Calculated volume per atom, formation energy and density of states near the Fermi level of crystals of space group C2/m

The values in this table are calculated volume per atom, formation energy and density of states near the Fermi level for 10 crystals of space group C2/m, obtained with PBEsol as implemented in Quantum ESPRESSO 7.5.

| crystal | volume per atom (Å³) | formation energy (eV/atom) | DOS within 0.2 eV of the Fermi level (states/eV per atom) |
|---|---|---|---|
| Zr2HfTiN4 | 11.1 | -1.94 | 0.361 |
| Ti2NbVN4 | 9.4 | -1.58 | 0.474 |
| Al3Ag | 16.2 | -0.04 | 0.321 |
| Mg4Ni3 | 15.8 | -0.02 | 0.618 |
| W5Mo2 | 15.6 | 0.00 | 0.502 |
| Co3Ni2 | 10.4 | 0.00 | 0.951 |
| RhRu2 | 13.4 | 0.00 | 0.947 |
| NiIr7 | 13.7 | 0.02 | 1.085 |
| Ba2Ca5 | 45.2 | 0.03 | 1.367 |
| AgIrRu2 | 14.3 | 0.40 | 1.329 |

Of all entries, AgIrRu2 has the highest formation energy (0.40 eV/atom) and Zr2HfTiN4 the lowest (-1.94 eV/atom). Across the table, the formation energy tends to be higher in crystals whose density of states near the Fermi level is higher. Compare Zr2HfTiN4 and Al3Ag: the density of states near the Fermi level is 0.361 states/eV per atom for Zr2HfTiN4 and 0.321 states/eV per atom for Al3Ag, while the formation energy is -1.94 eV/atom and -0.04 eV/atom. So the crystal with the higher density of states near the Fermi level here has the lower formation energy.